This covers 13 crystals of two elements. The mean nearest-neighbour distance, density and Fermi velocity in the table were all obtained from LDA calculations in CP2K. Expect the densities here to be slightly high, since LDA usually gives volumes slightly smaller than measured.

\begin{tabular}{lrrr}
\hline
crystal & mean nearest-neighbour distance (Å) & density (g/cm³) & mean Fermi velocity (×10⁵ m/s) \\
\hline
ZrH (P4\_2/mmc) & 2.009 & 6.184 & 3.764 \\
Ti2O (CdI2 type) & 2.088 & 5.348 & 3.650 \\
VB (rock salt) & 2.104 & 5.503 & 4.546 \\
NiP (Cmcm) & 2.254 & 6.491 & 6.537 \\
CoSi (rock salt) & 2.287 & 6.039 & 4.519 \\
GaNi3 (Fm-3m) & 2.403 & 9.550 & 3.231 \\
NiSi (CsCl type) & 2.404 & 6.733 & 7.061 \\
ZnCu (R-3m) & 2.549 & 8.874 & 11.813 \\
ZnAg (R-3m) & 2.722 & 9.610 & 11.767 \\
InAs (P4/nmm) & 2.766 & 6.901 & 5.217 \\
Al2Ga (CdI2 type) & 2.815 & 4.269 & 13.810 \\
MgAl (R-3m) & 2.982 & 2.259 & 12.924 \\
Mg2Sb (antifluorite) & 2.998 & 3.408 & 6.995 \\
\hline
\end{tabular}

Going up in mean nearest-neighbour distance, the Fermi velocity mostly goes up as well: a larger mean nearest-neighbour distance tends to come with a higher Fermi velocity. GaNi3 and VB go against it. The mean nearest-neighbour distance of GaNi3 is larger than that of VB (2.403 Å and 2.104 Å), but the Fermi velocity of GaNi3 is lower: 3.231 ×10⁵ m/s compared with 4.546 ×10⁵ m/s.

Likewise for InAs and NiSi, the mean nearest-neighbour distance is larger for InAs (2.766 Å, compared with 2.404 Å for NiSi), and still the Fermi velocity of InAs is lower (5.217 ×10⁵ m/s, compared with 7.061 ×10⁵ m/s). MgAl and Mg2Sb have nearly the same mean nearest-neighbour distance (2.982 Å and 2.998 Å), but clearly different values of Fermi velocity: 12.924 ×10⁵ m/s and 6.995 ×10⁵ m/s. The highest Fermi velocity here belongs to Al2Ga, at 13.810 ×10⁵ m/s. The lowest Fermi velocity belongs to GaNi3, at 3.231 ×10⁵ m/s.